# Table of density, volume per atom, formation energy and band gap for crystals that contain caesium

The table lists the density, volume per atom, formation energy and band gap of 8 crystals that contain caesium, calculated with WC in SIESTA 5.4.2. With WC, calculated band gaps tend to come out smaller than measured values.

```
crystal	structure	density (g/cm³)	volume per atom (Å³)	formation energy (eV/atom)	band gap (eV)
Cs2CuSbBr6	P4/mmm	4.71	32.83	-1.255	0.00
Cs2ScCuBr6	P4/mmm	4.67	30.34	-1.712	0.00
Cs2CuAsBr6	P4/mmm	4.89	30.02	-1.224	0.00
Cs2CuBiBr6	P4/mmm	4.94	34.21	-1.275	0.00
Cs3GaCl6	Fm-3m	3.42	33.08	-1.950	3.66
Cs2KGaCl6	F-43m	2.97	32.82	-1.883	3.68
CsRbBi2F8	P2/m	5.90	18.50	-2.761	4.45
CsBr	P6_3/mmc	3.12	56.65	-2.067	4.65
```

Where the band gap was larger, the formation energy was usually lower. This did not hold for Cs2KGaCl6 and Cs3GaCl6. Cs2KGaCl6 had a larger band gap (3.68 eV, against 3.66 eV for Cs3GaCl6), and yet its formation energy was higher: −1.883 eV/atom against −1.950 eV/atom.